**Table of density and lattice parameter a for crystals of the WC type**

We calculated the density and lattice parameter a of 10 crystals of the WC type with PBEsol, using the unnamed code, and collected the results in this table. No calculation is needed for the mean atomic mass, since the formula fixes it.

| crystal | density (g/cm³) | a (Å) | mean atomic mass (u) |
|---|---|---|---|
| AuRu | 16.31 | 2.76 | 149 |
| ErTa | 13.69 | 3.07 | 174 |
| TiAu | 12.25 | 2.90 | 122 |
| ErHf | 11.89 | 3.26 | 173 |
| RuMo | 11.44 | 2.74 | 99 |
| NbRu | 10.50 | 2.84 | 97 |
| ZrSe | 7.28 | 3.53 | 85 |
| ZrTi | 5.87 | 3.06 | 70 |
| TiO | 5.63 | 2.79 | 32 |
| MgTi | 3.23 | 2.87 | 36 |

In this table, the lattice parameter a and the mean atomic mass don't seem to be related in any clear way.